Elastic constant C13 and bulk modulus of crystals of three elements, computed values

The elastic constant C13 and bulk modulus of the 16 crystals of three elements in the following table are calculated values, obtained with Stillinger-Weber as implemented in LAMMPS 22 Jul 2025.

```
crystal           C13 (GPa)  bulk modulus (GPa)
Zn4HgS5 (R3m)         63.25                80.0
Zn2SeS (R3m)          59.57                83.7
ZnHg3S4 (P6_3mc)      49.99                68.0
Zn5Te2Se3 (R3m)       47.65                78.0
ZnHgSe2 (P-4m2)       44.12                58.0
Hg2SeS (P3m1)         42.14                59.5
Zn5HgSe6 (P3m1)       40.69                61.8
CdHgS2 (P6_3mc)       39.90                64.7
Cd3TeS2 (I-4m2)       38.29                53.2
Cd5Se2S3 (I-4m2)      37.47                57.9
Hg4Te3Se (I-42m)      36.83                44.4
Cd2HgS3 (P3m1)        36.77                63.5
Cd5Hg2S7 (R3m)        35.85                63.1
Hg2TeSe (R3m)         33.34                46.4
Cd5TeS4 (R3m)         31.74                58.0
Cd2TeS (R3m)          29.95                48.7
```

The elastic constant C13 and the bulk modulus tend to rise together: where the elastic constant C13 is higher, the bulk modulus is mostly higher too. The tendency does not hold for every pair. ZnHgSe2 has the higher elastic constant C13 (44.12 GPa against 36.77 GPa for Cd2HgS3), yet its bulk modulus of 58.0 GPa is lower than that of Cd2HgS3, at 63.5 GPa. The comparison of Cd3TeS2 with Cd5Hg2S7 yields an exception too, because the elastic constant C13 of Cd3TeS2 is higher (38.29 GPa against 35.85 GPa) and yet its bulk modulus is lower, 53.2 GPa as opposed to 63.1 GPa for Cd5Hg2S7.